**Transverse speed of sound and lattice parameter a across a set of crystals with the half-Heusler structure**

This update covers 17 crystals with the half-Heusler structure, with the transverse speed of sound and lattice parameter a of each calculated with MACE-MPA-0 in MACE.

```
crystal  transverse speed of sound (km/s)  a (Å)
InCuPt                                0.9   6.02
CdPtPb                                1.1   6.63
NbPtSi                                1.4   5.98
LaPtBi                                1.7   6.95
CaLiBi                                1.7   7.19
MgAlAu                                1.9   6.24
YPdBi                                 1.9   6.73
VMoSi                                 1.9   5.81
TiVSi                                 2.0   5.94
LiTbSn                                2.2   6.61
CoPtSi                                2.4   5.62
YNiBi                                 2.4   6.50
HfCoSi                                2.8   5.76
VRuSi                                 3.0   5.76
TiNiGe                                3.2   5.67
ScNiAs                                3.4   5.82
TiNiSi                                3.7   5.58
```

None of the other crystals reaches the lattice parameter a of CaLiBi, which is 7.19 Å, and none goes below that of TiNiSi, which is 5.58 Å. Where the transverse speed of sound is higher, the lattice parameter a is usually smaller. Compare YPdBi with InCuPt. The transverse speed of sound is higher for YPdBi (1.9 km/s against 0.9 km/s), but the lattice parameter a of YPdBi is larger (6.73 Å against 6.02 Å). The 4 crystals that contain bismuth have a mean lattice parameter a of 6.84 Å, compared with 5.96 Å for the rest.